The table below lists the band gap, electron affinity and ionisation energy of 7 films that contain gallium, which I calculated with vdW-DF2 in SIESTA. The geometries used here come from an earlier relaxation with PBEsol, which is a different method.

```
crystal,crystal structure,film,band gap (eV),electron affinity (eV),ionisation energy (eV)
Al2Ga2InP5(11-20),R3m,3.9 Å,2.1,3.7,5.77
GaInSbAs(11-20),R3m,4.3 Å,1.2,3.8,4.96
GaAgSe2(110),I-42d,4.2 Å,2.2,4.0,6.19
GaN(10-10),wurtzite,5.5 Å,1.9,4.1,5.95
AlGaInN3(11-20),P3m1,4.9 Å,0.8,4.6,5.38
GaInP2(110),I-42d,6.0 Å,0.7,4.8,5.49
GaInN2(11-20),P3m1,8.4 Å,0.7,4.9,5.65
```

As a rough rule, the larger the electron affinity, the smaller the band gap, with some exceptions. Not every pair fits. For GaAgSe2(110) and Al2Ga2InP5(11-20) the electron affinity is 4.0 eV and 3.7 eV, the band gap 2.2 eV and 2.1 eV, so GaAgSe2(110) has the larger band gap in spite of its larger electron affinity.